Calculated values of lattice parameter b and Debye temperature for 18 crystals of space group P2/m that contain nitrogen are collected in the table. The calculations used SevenNet-l3i5 in SevenNet.

| crystal | b (Å) | elastic Debye temperature (K) |
|---|---|---|
| YSc2N3 | 3.3009 | 709.68 |
| YSc4GaN6 | 3.2171 | 695.58 |
| YSc2AlN4 | 3.2153 | 682.62 |
| YAl2GaN4 | 3.0747 | 658.66 |
| Sc2AlGa3N6 | 3.0726 | 636.16 |
| Y3Sc2AlN6 | 3.2985 | 629.74 |
| TiMo3N4 | 2.8619 | 592.69 |
| Sc2AlInN4 | 3.1876 | 587.47 |
| Zr6HfTiN8 | 3.2246 | 579.11 |
| YAl2InN4 | 3.1634 | 575.63 |
| Sc2AlIn3N6 | 3.2160 | 548.17 |
| ZrHfCN | 3.2742 | 524.10 |
| HfV2MoN4 | 2.9130 | 520.99 |
| YScIn2N4 | 3.3626 | 487.25 |
| YScGaInN4 | 3.3075 | 472.01 |
| HfWMo2N4 | 2.8903 | 471.13 |
| HfTiTa2N4 | 3.0988 | 402.48 |
| HfTiCr2N4 | 3.0775 | 393.28 |

Comparing the Debye temperature with the lattice parameter b row by row gives no clear pattern. With 3.3626 Å, YScIn2N4 has the largest lattice parameter b in the table, while TiMo3N4 has the smallest, 2.8619 Å.